# Table of work function, surface energy and band gap for films with (11-20) faces

The following table summarises the work function, surface energy and band gap of 9 films with (11-20) faces, each calculated with PBE as implemented in the unnamed plane-wave code.

| crystal | crystal structure | film | work function (eV) | surface energy (J/m²) | band gap (eV) |
|---|---|---|---|---|---|
| BaSi2(11-20) | CdI2 type | 4.1 Å | 3.27 | 0.6 | 0.0 |
| CoNiSi3Ge(11-20) | R3m | 5.8 Å | 4.80 | 1.4 | 0.0 |
| SiGe2Pb(11-20) | P3m1 | 8.5 Å | 4.15 | 0.4 | 0.0 |
| TaNbCN(11-20) | R3m | 6.3 Å | 3.87 | 2.7 | 0.0 |
| CuAu(11-20) | WC type | 8.6 Å | 4.81 | 1.0 | 0.0 |
| CaSiGe(11-20) | R3m | 5.9 Å | 3.57 | 0.8 | 0.0 |
| HfAl(11-20) | WC type | 9.2 Å | 3.23 | 1.4 | 0.0 |
| TaVC2(11-20) | R-3m | 7.7 Å | 4.04 | 3.2 | 0.0 |
| In2CN(11-20) | R-3m | 8.4 Å | 4.49 | 1.1 | 0.0 |

We find no clear connection between the surface energy and the work function for these crystals. The surface energy is highest for TaVC2(11-20) (3.2 J/m²) and lowest for SiGe2Pb(11-20) (0.4 J/m²).